**Minimum direct gaps of crystals of three elements**

Take 6 crystals of three elements. Their minimum direct gaps were worked out with rMS-RPBEl in VASP 6.6.1, and that is what the table shows. The starting point is a set of structures relaxed with r2SCAN+D3(BJ), a different method from the one behind these results. The mean atomic mass column is different from the others, since it comes straight from the formula rather than from any calculation.

```
crystal  structure  minimum direct gap (eV)  mean atomic mass (u)
In2TeSe      P-3m1                      0.5                 109.1
AlSnTe3      P-31m                      1.0                 105.7
ScSiSe3        R-3                      1.6                  62.0
GeBiTe3      P-31m                      0.4                 132.9
InBi3S6        R3m                      1.1                  93.4
AlGeTe3      P-31m                      1.4                  96.5
```

Looking across the table, a higher mean atomic mass tends to come with a smaller minimum direct gap. Compare AlGeTe3 with InBi3S6. The mean atomic mass is higher for AlGeTe3 (96.5 u against 93.4 u), but the minimum direct gap of AlGeTe3 is larger (1.4 eV against 1.1 eV). If you run down the column, ScSiSe3 has the largest minimum direct gap at 1.6 eV, and GeBiTe3 has the smallest at 0.4 eV.